**The volume per atom, maximum zone-centre phonon frequency without LO shift and minimum optical phonon frequency of selected crystals of three elements, as calculated**

For 13 crystals of three elements, we report the volume per atom, maximum zone-centre phonon frequency without LO shift and minimum optical phonon frequency as obtained from calculations with LDA, run in SIESTA.

| crystal | structure | volume per atom (Å³) | max. phonon at Γ, no LO shift (cm⁻¹) | min. optical phonon at Γ (cm⁻¹) |
|---|---|---|---|---|
| GeSb2Se4 | I-4m2 | 25.656 | 145.04 | −97.86 |
| LiGePb | P6_3/mmc | 21.693 | 299.80 | 17.95 |
| HgCdTe2 | P3m1 | 33.510 | 157.77 | 21.91 |
| MgHgS2 | P6_3mc | 23.771 | 383.73 | 23.33 |
| Pt2Bi2Te5 | P-3m1 | 26.619 | 164.95 | 30.79 |
| TaWS4 | P-6m2 | 17.583 | 424.09 | 31.62 |
| Zn3TeS2 | P3m1 | 21.142 | 360.87 | 41.06 |
| Sn3Se5S | P31m | 24.407 | 282.61 | 46.64 |
| Mg2PI | P3m1 | 28.989 | 407.60 | 51.25 |
| NbBiC2 | R3m | 18.346 | 726.34 | 66.17 |
| InAuPd2 | P4/mmm | 15.898 | 201.20 | 108.81 |
| Li2CdSi | Heusler | 14.704 | 391.35 | 142.57 |
| CaZrN2 | R-3m | 12.756 | 618.67 | 153.21 |

As a rule, though not without exceptions, the crystals whose minimum optical phonon frequency is higher are those whose volume per atom is smaller. Set against LiGePb, Mg2PI breaks the pattern: with 51.25 cm⁻¹ its minimum optical phonon frequency is higher than the 17.95 cm⁻¹ of LiGePb, but with 28.989 Å³ its volume per atom is larger than the 21.693 Å³ of LiGePb. The volume per atom ranges from 12.756 Å³ for CaZrN2 up to 33.510 Å³ for HgCdTe2.

Some frequencies in the phonon tables are listed as negative numbers. These represent imaginary frequencies, which indicate that the structure is not stable in this form.